Calculations with PBE, run in GPAW, supplied the formation energy, density and lattice parameter a of the 7 crystals of space group Pmmn that contain sulfur collected in the table below. The mean atomic mass listed in the table is not a result of the calculations. It follows directly from the chemical formula.

| crystal | formation energy (eV/atom) | density (g/cm³) | a (Å) | mean atomic mass (u) |
|---|---|---|---|---|
| GePbTeS | -0.278 | 6.724 | 4.229 | 110 |
| ZnPbTeS | -0.336 | 6.838 | 4.074 | 108 |
| SnPbTeS | -0.382 | 6.787 | 4.353 | 121 |
| CdPbTeS | -0.398 | 7.202 | 4.275 | 120 |
| V2S5 | -0.525 | 2.190 | 4.330 | 37 |
| Pb2SeS | -0.548 | 7.662 | 4.308 | 131 |
| ZrHfS4 | -1.336 | 5.332 | 4.395 | 66 |

The lattice parameter a spans a range from 4.074 Å for ZnPbTeS up to 4.395 Å for ZrHfS4. In most cases, the crystals with the higher formation energy turn out to be the ones with the smaller lattice parameter a. The trend does not always hold. SnPbTeS has a higher formation energy than Pb2SeS (-0.382 eV/atom against -0.548 eV/atom), yet its lattice parameter a is larger: 4.353 Å compared with 4.308 Å. Among the 4 entries that contain tellurium, the mean lattice parameter a is 4.233 Å, while for the others it is 4.344 Å.

The calculations leave aside whether these crystals can all be synthesised, and indeed some of them are known only on paper.